**A table of minimum direct gap, static permittivity and bulk modulus for crystals of three elements**

The table below lists the minimum direct gap, static permittivity and bulk modulus of 9 crystals of three elements, all calculated with PBEsol in VASP.

| crystal | minimum direct gap (eV) | static relative permittivity | bulk modulus (GPa) |
|---|---|---|---|
| Ca2AsCl (P3m1) | 1.715 | 9.92 | 36.19 |
| LiGaTe2 (I-42d) | 1.728 | 10.04 | 29.53 |
| Ti2N2O (Cmc2_1) | 2.164 | 11.73 | 102.23 |
| K2CdH4 (I4/mmm) | 2.656 | 13.55 | 25.28 |
| HfSi3C4 (Amm2) | 1.597 | 14.05 | 191.68 |
| CaMg2Sb2 (P-3m1) | 1.364 | 16.86 | 42.70 |
| ScNiAs (half-Heusler) | 1.287 | 20.82 | 129.09 |
| CaZn3O4 (R-3m) | 1.637 | 25.43 | 163.49 |
| TaCoSn (half-Heusler) | 1.482 | 31.01 | 181.89 |

With 191.68 GPa, HfSi3C4 shows the highest bulk modulus of the set, whereas K2CdH4, at 25.28 GPa, shows the lowest bulk modulus. A tendency can be seen for the static permittivity to be higher in crystals whose bulk modulus is higher. For Ca2AsCl and K2CdH4 the tendency does not hold. With 36.19 GPa, the bulk modulus of Ca2AsCl is higher than the 25.28 GPa of K2CdH4, yet its static permittivity, 9.92, is lower than 13.55.